### Calculated minimum optical phonon frequency, maximum zone-centre phonon frequency without LO shift and density for crystals of space group I-42m that contain oxygen

What follows is a table of 16 crystals of space group I-42m that contain oxygen with their minimum optical phonon frequency, maximum zone-centre phonon frequency without LO shift and density. None of the values is measured. All were calculated at the SevenNet-l3i5 level using SevenNet 0.13.0.

```
crystal    min. optical phonon at Γ (cm⁻¹)  max. phonon at Γ, no LO shift (cm⁻¹)  density (g/cm³)
BaSrRu2O6                           -26.31                                   547            6.655
SrCaRu2O6                          -121.44                                   561            5.806
BaZrAl2O6                          -200.40                                   667            5.693
RbLaSn2O6                          -106.04                                   669            6.615
BaHfAl2O6                          -207.74                                   672            7.056
LaYGa2O6                           -178.40                                   693            6.576
Hf3SnO8                              22.02                                   700            9.426
SrZrAl2O6                          -198.80                                   720            5.247
LaScAl2O6                          -196.23                                   726            5.334
SrHfAl2O6                          -211.52                                   729            6.710
NaScSn2O6                          -241.62                                   752            5.364
KLaTi2O6                           -127.99                                   773            5.053
YTiAl2O6                           -262.14                                   787            4.871
SrTiAl2O6                          -266.17                                   801            4.661
NaScZr2O6                          -225.03                                   803            4.426
Cs3NbO8                              33.47                                   928            4.209
```

Of all the crystals listed, Hf3SnO8 has the highest density (9.426 g/cm³) and Cs3NbO8 the lowest (4.209 g/cm³). As a rule, though not a strict one, the crystals with a higher density are those with a lower maximum zone-centre phonon frequency without LO shift. The tendency does not always hold. For Hf3SnO8 the density is 9.426 g/cm³, for SrCaRu2O6 it is 5.806 g/cm³. The maximum zone-centre phonon frequency without LO shift of Hf3SnO8 is 700 cm⁻¹, which is higher than the 561 cm⁻¹ of SrCaRu2O6. Consider the series SrTiAl2O6 4.661 g/cm³, SrZrAl2O6 5.247 g/cm³, SrHfAl2O6 6.710 g/cm³. Only one element changes, moving down its group, and each step brings a larger value of the density. Any negative frequency listed below represents an imaginary one. So wherever such a value appears, the structure is not stable in the form considered.